# Longitudinal speed of sound, Young's modulus, elastic constant C44 and transverse speed of sound calculated for crystals that contain silicon

Using CP2K, we computed the longitudinal speed of sound, Young's modulus, elastic constant C44 and transverse speed of sound of 8 crystals that contain silicon at the optB88-vdW level. The results are listed in the table.

| crystal | structure | longitudinal speed of sound (km/s) | Young's modulus (GPa) | C44 (GPa) | transverse speed of sound (km/s) |
|---|---|---|---|---|---|
| SiC | zinc blende | 12.180 | 448.5 | 249.46 | 7.838 |
| ZrSiS | P4/nmm | 7.131 | 216.5 | 87.18 | 4.263 |
| TaSi | rock salt | 5.024 | 190.0 | 38.01 | 2.684 |
| CoSi2 | fluorite | 7.024 | 158.9 | 76.90 | 3.473 |
| SiGe | zinc blende | 6.213 | 132.9 | 68.15 | 3.851 |
| NiSi2 | fluorite | 6.410 | 119.8 | 61.17 | 3.087 |
| LiInSi | half-Heusler | 5.012 | 92.2 | 42.47 | 3.139 |
| AuSi | NiAs type | 3.457 | 43.2 | 5.84 | 1.228 |

Among the crystals considered, SiC has the highest transverse speed of sound (7.838 km/s), whereas AuSi has the lowest transverse speed of sound (1.228 km/s). A higher elastic constant C44 is, for most of the crystals, accompanied by a higher transverse speed of sound. Comparing CoSi2 and SiGe shows a deviation from this behaviour, since CoSi2 combines a higher elastic constant C44 (76.90 GPa against 68.15 GPa) with a transverse speed of sound that is lower (3.473 km/s against 3.851 km/s).